Defect formation energy and maximum shift of a host atom of point defects in crystals that contain lithium

The table below holds 18 point defects in crystals that contain lithium. Its columns give the defect formation energy and maximum shift of a host atom. The values come from calculations with MACE-MPA-0 in MACE 0.3.16.

```
crystal     crystal structure                                                                   defect  defect formation energy (eV)  max. shift of a host atom (Å)
LiHO                        –                                       O vacancy, sheet, cell of 23 atoms                         4.668                          1.063
NaLiAg2O2                C2/c                                      Na-on-Li antisite, cell of 24 atoms                         0.538                          0.571
Li3Be4AgP4               I4mm                         Be-on-P antisite (site 3 of 3), cell of 24 atoms                         2.019                          0.552
Li2TaSbO6                  R3                                        Li interstitial, cell of 41 atoms                        -1.085                          0.517
Li5Sn2                   R-3m                     Li vacancy (next to 4 Li and 4 Sn), cell of 27 atoms                         0.290                          0.416
LiAg2Sn               Heusler                                      Sn-on-Ag antisite, cell of 32 atoms                         0.760                          0.288
Li2CuO2                  Immm                                              O vacancy, cell of 24 atoms                         2.856                          0.258
Li5SbO5                  C2/m                               Li vacancy (site 1 of 3), cell of 43 atoms                         3.185                          0.241
Li3Ti8O16               P-4m2                                O vacancy (site 2 of 4), cell of 26 atoms                         5.371                          0.233
BaLi2Si                  Pmmn                                             Ba vacancy, cell of 31 atoms                         1.872                          0.231
LiNbO3                    R3c                                      Nb-on-Li antisite, cell of 40 atoms                         0.709                          0.173
Li3Pb                   Fm-3m                     Li vacancy (next to 4 Li and 4 Pb), cell of 31 atoms                         0.647                          0.144
Li7Pb2                   Cmmm             Li-on-Pb antisite (next to 13 Li and 1 Pb), cell of 36 atoms                         1.510                          0.138
LiAlS2                   P3m1                                        Li interstitial, cell of 37 atoms                        -1.024                          0.138
Li3Sb                P6_3/mmc                                      Li-on-Sb antisite, cell of 24 atoms                         4.274                          0.133
LiBr                   I4/mmm  H interstitial, +2% biaxial strain in the (001) plane, cell of 33 atoms                         2.314                          0.118
Li2MgPb               Heusler                                             Pb vacancy, cell of 31 atoms                         1.623                          0.100
Li                       R-3m                               Li vacancy (site 2 of 2), cell of 47 atoms                         0.590                          0.055
```

The range of the defect formation energy runs from -1.085 eV for the Li interstitial in Li2TaSbO6 to 5.371 eV for the O vacancy in Li3Ti8O16. The maximum shift of a host atom does not follow the defect formation energy in any clear way. Neither rises nor falls with the other. We treat only neutral defects. The energies assume atoms come from or go to the pure elements.